The table below gives calculated values of the minimum direct gap, ionisation energy and electron affinity for 16 films that contain phosphorus. All calculations used HSE06@PBE as implemented in GPAW 26.7.0. For the geometries, we relied on an earlier relaxation with PBEsol.

\begin{tabular}{lrrrrr}
\hline
crystal & crystal structure & film & minimum direct gap (eV) & ionisation energy (eV) & electron affinity (eV) \\
\hline
K4HgP2(11-20) & R-3m & 11.2 Å & 1.2 & 3.07 & 1.844 \\
K2Be2AsP(11-20) & P-6m2 & 5.7 Å & 2.4 & 4.34 & 2.172 \\
BiPO4(001) & Cmcm & 14.4 Å & 5.5 & 8.34 & 3.016 \\
Mg3P2(11-20) & P-3m1 & 12.4 Å & 1.6 & 4.69 & 3.063 \\
AlB3PN3(010) & Cm & 5.6 Å & 3.0 & 6.13 & 3.192 \\
Ag3PS4(100) & Pmn2\_1 & 7.5 Å & 3.3 & 6.48 & 3.217 \\
ZnP2(001) & P4\_12\_12 & 9.2 Å & 2.4 & 5.51 & 3.379 \\
AlInP2(010) & Cm & 4.0 Å & 2.9 & 6.26 & 3.395 \\
Al3In2AsP4(100) & Imm2 & 4.0 Å & 2.7 & 6.18 & 3.435 \\
AlGa3As2P2(010) & Cm & 3.9 Å & 2.7 & 5.91 & 3.445 \\
AlGa2In3P6(100) & C2 & 18.0 Å & 1.9 & 5.75 & 3.888 \\
Ta3P3Se2O13(100) & – & 10 Å, Se at the surface & 2.0 & 6.13 & 4.086 \\
Cd2PCl(11-20) & – & 9 Å, P at the surface & 1.7 & 5.80 & 4.130 \\
GaIn2P3(100) & Imm2 & 6.1 Å & 1.6 & 5.66 & 4.474 \\
AlGa4As4P(010) & Cm & 6.0 Å & 1.4 & 5.54 & 4.677 \\
AlP(110) & zinc blende & 5.8 Å & 1.3 & 6.05 & 4.985 \\
\hline
\end{tabular}

BiPO4(001) shows the highest ionisation energy in the set, 8.34 eV, and K4HgP2(11-20) the lowest, 3.07 eV. There is a clear tendency for the minimum direct gap to be larger in crystals whose ionisation energy is higher. For AlP(110) and K2Be2AsP(11-20), the trend does not hold: the ionisation energy is 6.05 eV for AlP(110) and 4.34 eV for K2Be2AsP(11-20), whereas the minimum direct gap is 1.3 eV and 2.4 eV, respectively, so the minimum direct gap of AlP(110) is smaller.